This log entry collects the surface energy relative to the bulk and H2 and electron affinity of 6 films with (001) faces, calculated at the PBE level in VASP 6.6.1.

| crystal | crystal structure | film | surface energy against bulk and H2 (J/m²) | electron affinity (eV) |
|---|---|---|---|---|
| Si2Ge(001) | C2/c | 16.2 Å, H-capped | 0.149 | 3.80 |
| SiGe2(001) | Cmcm | 16.4 Å, H-capped | 0.227 | 4.02 |
| Si3Ge(001) | C2/m | 13.4 Å, H-capped | 0.463 | 3.74 |
| Si(001) | diamond | 20.5 Å, H-capped | 0.475 | 3.97 |
| Ge(001) | diamond | 4.3 Å, H-capped | 0.543 | 3.39 |
| Sn(001) | diamond | 10.0 Å, H-capped | 0.643 | 4.40 |

Range of electron affinity: from 3.39 eV for Ge(001) up to 4.40 eV for Sn(001). Plotted against each other, electron affinity and surface energy relative to the bulk and H2 scatter without a clear trend in this set.